We calculated band gap on the k-point mesh and maximum atomic spin moment for 16 crystals that contain fluorine. The runs used r2SCAN in VASP 6.6.1. Results are in the table. Structures were not relaxed in these runs. They had been relaxed earlier with PBE+U. Gaps under 0.1 eV are given as zero. Unlike the other columns, mean atomic mass is not a calculated value. It is set by the formula.

| crystal | mean atomic mass (u) | gap on the k-point mesh (eV) | max. spin moment of an atom (μB) |
|---|---|---|---|
| Rb2CaCoF6 (P4/mmm) | 38 | 1.5 | 2.8 |
| CsRb2Co2F9 (P6_3/mmc) | 42 | 0.8 | 3.2 |
| KNaVF5 (Cmcm) | 26 | 1.2 | 1.9 |
| Cs3Mn2O2F7 (C2/c) | 48 | 1.3 | 2.6 |
| RbZnCoF6 (Imma) | 36 | 1.0 | 3.2 |
| Li4MnF8 (P2) | 18 | 3.0 | 2.8 |
| SrVFeF7 (C2) | 33 | 0.1 | 3.8 |
| K2MgCrF7 (Imma) | 26 | 3.2 | 2.9 |
| FeCoAg2F7 (Ima2) | 42 | 0.4 | 4.2 |
| NaNi3F7 (Imma) | 30 | 1.3 | 1.8 |
| Fe5B3O9F (Cm) | 26 | 0.0 | 3.7 |
| K3MgCo2F9 (P4/mmm) | 29 | 0.8 | 2.8 |
| ZrMnTlF7 (Cmcm) | 48 | 3.9 | 4.7 |
| Rb3Co2F7 (Fmm2) | 42 | 0.0 | 2.8 |
| FeBF5 (P4/n) | 23 | 1.6 | 3.7 |
| Rb2VF7 (Pmmn) | 35 | 2.5 | 0.0 |

No clear link between the band gap on the k-point mesh and the maximum atomic spin moment appears in these results. The 3 crystals that contain manganese have a mean band gap on the k-point mesh of 2.7 eV. The others average 1.1 eV.